### Product of resistivity and mean free path and mean nearest-neighbour distance across crystals with the antifluorite structure

Below are product of resistivity and mean free path and mean nearest-neighbour distance of 7 crystals with the antifluorite structure, calculated with PBEsol using VASP 6.6.1.

```
crystal,resistivity × mean free path (×10⁻¹⁶ Ω m²),mean nearest-neighbour distance (Å)
In2Au,11.167,2.83
Mg2Cd,9.955,2.88
Ti2Co,8.381,2.47
Ti2Ni,7.137,2.50
Ir2N,6.650,2.30
Fe2P,6.107,2.23
Ni2P,5.745,2.25
```

Mg2Cd has the largest mean nearest-neighbour distance (2.88 Å), Fe2P the smallest (2.23 Å). Where the mean nearest-neighbour distance is larger, the product of resistivity and mean free path is mostly larger as well. Mg2Cd and In2Au go against this: Mg2Cd has the larger mean nearest-neighbour distance (2.88 Å vs 2.83 Å), yet its product of resistivity and mean free path is smaller (9.955 ×10⁻¹⁶ Ω m² vs 11.167 ×10⁻¹⁶ Ω m²).